# Table: Poisson's ratio and shear modulus of crystals of space group Amm2

This table covers 8 crystals of space group Amm2. It shows Poisson's ratio and shear modulus. These were computed with PET-OMat-S, using UPET.

```
crystal,Poisson's ratio,shear modulus (GPa)
MgZnCd2Te4,0.32,14
MnFeNi9Pt,0.30,87
ScZr5GaTe2,0.29,48
Ga2In2AsP3,0.26,35
TaWMoP3,0.24,129
GaB3Sb4,0.23,49
Ta2Cr3CN4,0.23,198
Ta2V3CN4,0.22,225
```

Sort the crystals by shear modulus. The Poisson's ratio then mostly falls along the list. So a higher shear modulus tends to go with a lower Poisson's ratio. MnFeNi9Pt and Ga2In2AsP3 are one exception. The shear modulus of MnFeNi9Pt is higher (87 GPa against 35 GPa). But its Poisson's ratio is higher (0.30 against 0.26). Group the crystals. 3 of them contain tantalum, with a mean shear modulus of 184 GPa. The others give a mean of 47 GPa.